# Computed ionisation energy and band gap of selected films that contain barium

For 18 films that contain barium, the table reports the ionisation energy and band gap, computed at the PBEsol level in GPAW.

```
crystal          crystal structure                     film  ionisation energy (eV)  band gap (eV)
Ba2Li2CS(11-20)              P-6m2                    8.3 Å                   2.311            0.2
BaNaBi(10-10)                P-62m                   14.8 Å                   2.749            0.4
BaAgBi(11-20)             P6_3/mmc                    9.8 Å                   3.543            0.3
BaCaS2(11-20)                 R-3m                    6.3 Å                   3.709            1.4
Ba2PtH6(110)                  Cmce                   10.9 Å                   3.713            2.0
BaS2(001)                     Cmcm                    6.0 Å                   3.896            1.2
BaAg2S2(11-20)               P-3m1                    4.3 Å                   3.901            1.3
BaSrTe2(110)                     –   9 Å, Ba at the surface                   3.944            1.5
BaZnAsF(100)                P4/nmm                    4.2 Å                   3.983            1.0
BaSrSn2S4(010)                   –  12 Å, Sr at the surface                   4.066            1.7
BaTiSe3(11-20)                P3m1                    4.5 Å                   5.044            1.6
BaSeS3(100)                 P2_1/m                    5.4 Å                   5.087            1.5
BaSeS(010)                      Cc                    4.8 Å                   5.282            1.7
BaTa2O6(100)                  Pbam                    6.1 Å                   5.691            2.8
CsBaI3(010)                   Pnma                   10.5 Å                   5.803            3.6
BaClF(100)                  P4/nmm                    4.3 Å                   7.260            5.6
BaBr2(001)                    Pnma                    4.9 Å                   7.382            5.0
BaNiF6(11-20)                    –   11 Å, F at the surface                   8.297            1.1
```

In general, a larger band gap is accompanied by a higher ionisation energy, with some exceptions. Ba2PtH6(110) and BaNiF6(11-20) run against the tendency: with a band gap of 2.0 eV against 1.1 eV, Ba2PtH6(110) has the larger band gap, whereas its ionisation energy, 3.713 eV against 8.297 eV, is lower.